Calculated band gaps for crystals that contain oxygen

This table collects calculated band gaps for 13 crystals that contain oxygen, obtained with mTASK in VASP. The calculations used crystal structures that had been relaxed beforehand with r2SCAN. The mean atomic mass was not calculated with the method above. It follows from the chemical formula. Calculations of this kind cannot tell whether every crystal in this list can actually be made. Some are known only on paper.

| crystal | mean atomic mass (u) | band gap (eV) |
|---|---|---|
| CuAgSb2O4 (Pmn2_1) | 59.87 | 0.352 |
| Ba2HfTiO6 (P4mm) | 59.70 | 3.701 |
| BaO2 (I4/mmm) | 56.44 | 4.422 |
| BaMoO4 (I4_1/a) | 49.55 | 5.273 |
| TeO3 (R-3c) | 43.90 | 2.549 |
| SrMoO4 (I4_1/a) | 41.26 | 4.907 |
| ZnGeO3 (R3c) | 37.20 | 3.193 |
| HfSi2GeO8 (Pm) | 36.27 | 3.522 |
| CaMoO4 (I4_1/a) | 33.34 | 4.519 |
| Ca3SiO (Imma) | 32.86 | 0.981 |
| MgZnO2 (R3m) | 30.42 | 3.062 |
| ZrSi2GeO8 (Pm) | 29.00 | 2.877 |
| Al11InO17 (P6_3/mmc) | 23.57 | 5.712 |

The mean atomic mass does not follow the band gap in any clear way for these crystals. For CaMoO4 4.519 eV, SrMoO4 4.907 eV, BaMoO4 5.273 eV, one element goes down its group from crystal to crystal, and each step raises the band gap. Taking the 3 crystals that contain molybdenum separately, their mean band gap is 4.900 eV, compared with 3.037 eV for the remaining crystals. The largest band gap belongs to Al11InO17, at 5.712 eV, while CuAgSb2O4 has the smallest, at 0.352 eV.